# Films that contain cobalt, calculated density of states near the Fermi level, surface energy and net spin moment per atom

All values in this table were calculated with PBEsol, using Quantum ESPRESSO 7.5. It covers the density of states near the Fermi level, surface energy and net spin moment per atom of 12 films that contain cobalt.

| crystal | crystal structure | film | DOS within 0.2 eV of the Fermi level (states/eV per atom) | surface energy (J/m²) | net moment per atom (μB) |
|---|---|---|---|---|---|
| TiCoO3(0001) | R-3 | 4.6 Å | 0.43 | 0.741 | 0.6 |
| Fe3Co2Ni(110) | P4/mmm | 8.0 Å | 0.71 | 2.381 | 2.1 |
| CoCu(10-10) | NiAs type | 4.3 Å | 0.89 | 2.061 | 0.9 |
| Co3IrRu(110) | I4mm | 3.7 Å | 1.51 | 3.042 | 1.1 |
| Al2CoCu(110) | P4/mmm | 6.0 Å | 0.57 | 1.800 | 0.0 |
| CoNi2Cu2(110) | I4/mmm | 6.9 Å | 1.37 | 2.339 | 0.6 |
| Fe3Co2(001) | I4/mmm | 14.1 Å | 0.89 | 2.960 | 2.4 |
| Co3Pd(100) | Imm2 | 6.4 Å | 1.26 | 2.516 | 1.5 |
| Al2CoAg(110) | P4/mmm | 8.0 Å | 0.49 | 1.603 | 0.0 |
| AlCo3(111) | Cu3Au type | 6.1 Å | 1.42 | 2.092 | 1.1 |
| FeCoPt(100) | Imm2 | 5.3 Å | 1.05 | 2.432 | 1.8 |
| Co3Ag(100) | Pmmn | 6.2 Å | 0.99 | 1.892 | 1.3 |

Fe3Co2Ni(110) (2.381 J/m²) and CoNi2Cu2(110) (2.339 J/m²) were nearly equal in surface energy. The net spin moment per atom, however, was 2.1 μB for Fe3Co2Ni(110) and 0.6 μB for CoNi2Cu2(110). In most cases, the crystals with the higher surface energy also showed the larger net spin moment per atom. Against the tendency, Co3IrRu(110) shows a higher surface energy than Fe3Co2Ni(110) (3.042 J/m² vs. 2.381 J/m²), while its net spin moment per atom is smaller (1.1 μB vs. 2.1 μB). Of the entries, 3 contain iron. Their mean net spin moment per atom was 2.1 μB, against 0.8 μB for the others.